Calculated lattice parameter a and formation energy for crystals of space group Fm-3m that contain nitrogen

The table below holds calculated values of lattice parameter a and formation energy for 12 crystals of space group Fm-3m that contain nitrogen. All of them come from PBEsol runs in the unnamed code.

```
crystal    a (Å)  formation energy (eV/atom)
Ca6BiSbN2  9.647                     -1.1422
Y6Al2N     9.491                     -0.6158
Ca6AuSiN2  9.517                     -0.7544
Ca6SiBiN2  9.583                     -0.8975
Mg2Sc6N    9.048                     -0.4665
In2Co6CN   7.582                     -0.0939
AlFe6BiN2  7.665                     -0.0604
Ca6SiGeN2  9.497                     -0.7509
Ca6SiSnN2  9.586                     -0.7896
Ca6PbBiN2  9.702                     -0.9688
Ca6SnBiN2  9.679                     -0.9958
Cr6Cu2CN   7.516                      0.0302
```

In most pairs of crystals, the one with the higher formation energy has the smaller lattice parameter a. Ca6PbBiN2 and Ca6BiSbN2 go against this tendency: Ca6PbBiN2 has the higher formation energy (-0.9688 eV/atom against -1.1422 eV/atom), yet its lattice parameter a is larger (9.702 Å against 9.647 Å). The mean lattice parameter a is 9.602 Å for the 7 crystals that contain calcium and 8.260 Å for all others. Cr6Cu2CN shows the smallest lattice parameter a, 7.516 Å, and Ca6PbBiN2 the largest, 9.702 Å.